A table of mean nearest-neighbour distance and density for crystals that contain iron

Here we look at 15 crystals that contain iron. For each of them the table gives the mean nearest-neighbour distance and density, calculated with SevenNet-l3i5 in SevenNet 0.13.0.

```json
[
  {"crystal": "GeFe2O4", "structure": "spinel", "mean nearest-neighbour distance (Å)": 1.9041, "density (g/cm³)": 5.311},
  {"crystal": "FeCu2SnS4", "structure": "Fmm2", "mean nearest-neighbour distance (Å)": 2.3242, "density (g/cm³)": 4.455},
  {"crystal": "Be5Al4Fe2", "structure": "C2/m", "mean nearest-neighbour distance (Å)": 2.3037, "density (g/cm³)": 3.524},
  {"crystal": "Fe3PdN", "structure": "Pm-3m", "mean nearest-neighbour distance (Å)": 2.0915, "density (g/cm³)": 8.295},
  {"crystal": "Sr2FeSnO6", "structure": "Fm-3m", "mean nearest-neighbour distance (Å)": 2.1608, "density (g/cm³)": 5.643},
  {"crystal": "Fe4B3", "structure": "C2/c", "mean nearest-neighbour distance (Å)": 1.9607, "density (g/cm³)": 7.062},
  {"crystal": "KFeBr4", "structure": "P4/mmm", "mean nearest-neighbour distance (Å)": 2.7003, "density (g/cm³)": 3.431},
  {"crystal": "SrFe2As2", "structure": "I4/mmm", "mean nearest-neighbour distance (Å)": 2.5117, "density (g/cm³)": 6.325},
  {"crystal": "Ba2TaFeO6", "structure": "P4/mmm", "mean nearest-neighbour distance (Å)": 2.1698, "density (g/cm³)": 7.249},
  {"crystal": "Fe5Ni", "structure": "Cmmm", "mean nearest-neighbour distance (Å)": 2.4611, "density (g/cm³)": 7.991},
  {"crystal": "FeCo2Ge", "structure": "Heusler", "mean nearest-neighbour distance (Å)": 2.4833, "density (g/cm³)": 8.675},
  {"crystal": "FeCoNi2B2", "structure": "Fmm2", "mean nearest-neighbour distance (Å)": 2.1270, "density (g/cm³)": 7.950},
  {"crystal": "FePd", "structure": "P4/mmm", "mean nearest-neighbour distance (Å)": 2.6915, "density (g/cm³)": 9.693},
  {"crystal": "MgFeO2", "structure": "P4/mmm", "mean nearest-neighbour distance (Å)": 2.1394, "density (g/cm³)": 4.721},
  {"crystal": "FeCoPt", "structure": "P3m1", "mean nearest-neighbour distance (Å)": 2.4062, "density (g/cm³)": 13.646}
]
```

The density of FeCoPt, 13.646 g/cm³, is the highest in the table, while that of KFeBr4, 3.431 g/cm³, is the lowest. Knowing the density of a crystal here tells us little about its mean nearest-neighbour distance. Among the crystals, 3 contain cobalt. Their mean density is 10.090 g/cm³, against 6.142 g/cm³ for the other crystals.